## Calculated density of states near the Fermi level, Fermi velocity and net spin moment per atom for crystals that contain cobalt

For this table we calculated the density of states near the Fermi level, Fermi velocity and net spin moment per atom of 8 crystals that contain cobalt, using r2SCAN as implemented in the unnamed plane-wave code.

```
crystal            DOS within 0.2 eV of the Fermi level (states/eV per atom)  mean Fermi velocity (×10⁵ m/s)  net moment per atom (μB)
Al2Co (CdI2 type)                                                      0.451                           5.364                      0.29
TaAlCo2 (Heusler)                                                      0.206                           4.962                      0.50
Al2CoRh (C2/m)                                                         0.533                           4.404                      0.33
CoPt (WC type)                                                         0.871                           4.167                      1.16
CoRu2Sn (Heusler)                                                      0.754                           3.666                      1.00
InFeCo2 (Heusler)                                                      0.673                           3.611                      1.38
TiCo2Bi (Heusler)                                                      0.396                           3.343                      0.72
Mn2FeCo (F-43m)                                                        0.779                           3.171                      3.03
```

On the whole, Fermi velocity and net spin moment per atom move in opposite directions here: a higher Fermi velocity usually comes with a smaller net spin moment per atom. The trend does not hold for CoPt and TiCo2Bi. CoPt has a higher Fermi velocity than TiCo2Bi (4.167 ×10⁵ m/s and 3.343 ×10⁵ m/s). Its net spin moment per atom of 1.16 μB is still larger than the 0.72 μB of TiCo2Bi. The 3 crystals that contain aluminium have a mean net spin moment per atom of 0.37 μB. The others average 1.46 μB.